### Elastic constant C33 and transverse speed of sound across crystals that contain niobium

The table lists the elastic constant C33 and transverse speed of sound of 16 crystals that contain niobium, which we calculate with PET-MAD-S 1.6 in UPET 0.3.1.

| crystal | structure | C33 (GPa) | transverse speed of sound (km/s) |
|---|---|---|---|
| Ta2Nb3VN6 | P3m1 | 732 | 4.618 |
| Zr3HfNb4N8 | P-6m2 | 551 | 4.521 |
| NbSiC2 | R3m | 387 | 4.463 |
| Ti2NbN3 | I4/mmm | 580 | 4.352 |
| Zr2Nb2CN3 | R-3m | 402 | 4.215 |
| Ta2NbN3 | P-6m2 | 724 | 4.162 |
| Zr2HfNb2N5 | R3m | 345 | 3.596 |
| HfNb2V2N5 | R3m | 391 | 3.410 |
| Nb5CN4 | R-3m | 343 | 3.330 |
| NbPtRh2 | P4/mmm | 389 | 3.059 |
| Nb2C | CdI2 type | 333 | 2.753 |
| Nb2Ru | I4/mmm | 255 | 2.753 |
| Nb2Mo3 | I4/mmm | 266 | 2.619 |
| NbPtIrRu | P4mm | 382 | 2.331 |
| HfNbSi | P3m1 | 221 | 2.295 |
| Nb7V | I4/mmm | 158 | 1.299 |

Crystals with a higher elastic constant C33 tend to have a higher transverse speed of sound as well, although the trend is not strict. Ta2NbN3 departs from this trend: its elastic constant C33 is higher than that of NbSiC2 (724 GPa against 387 GPa), yet its transverse speed of sound is lower (4.162 km/s against 4.463 km/s). With 4.618 km/s, Ta2Nb3VN6 tops the table in transverse speed of sound, and Nb7V comes last with 1.299 km/s. Averaged over the 8 crystals that contain nitrogen, the transverse speed of sound is 4.026 km/s, compared with 2.696 km/s for the rest.